### Point defects in crystals that contain magnesium, density of states near the Fermi level and defect formation energy

Here you find 6 point defects in crystals that contain magnesium, each with its density of states near the Fermi level and defect formation energy. These numbers come from PBEsol calculations run in Quantum ESPRESSO.

| crystal | crystal structure | defect | DOS within 0.4 eV of the Fermi level (states/eV per atom) | defect formation energy (eV) |
|---|---|---|---|---|
| Mg4InSb | R-3m | N interstitial, cell of 25 atoms | 0.234 | −0.2 |
| MgCuSb | I-4m2 | Cu-on-Sb antisite, −1.5% biaxial strain in the (001) plane, cell of 24 atoms | 0.188 | 1.6 |
| Sr4LiMg | I422 | Li vacancy, cell of 23 atoms | 1.157 | 0.4 |
| MgSc2Ga2 | P4/mbm | Ga interstitial, cell of 31 atoms | 0.632 | 0.5 |
| MgCdAg2 | Heusler | Cd-on-Mg antisite, cell of 32 atoms | 0.274 | 0.5 |
| Ba2Mg | I4/mcm | Ba vacancy, cell of 23 atoms | 1.445 | 1.0 |

Knowing the defect formation energy of a crystal here does not tell you much about its density of states near the Fermi level. Looking at the defect formation energy column, the values range from −0.2 eV for the N interstitial in Mg4InSb up to 1.6 eV for the Cu-on-Sb antisite in MgCuSb.

The defects are neutral, and their energies are given for atoms exchanged with the pure elements.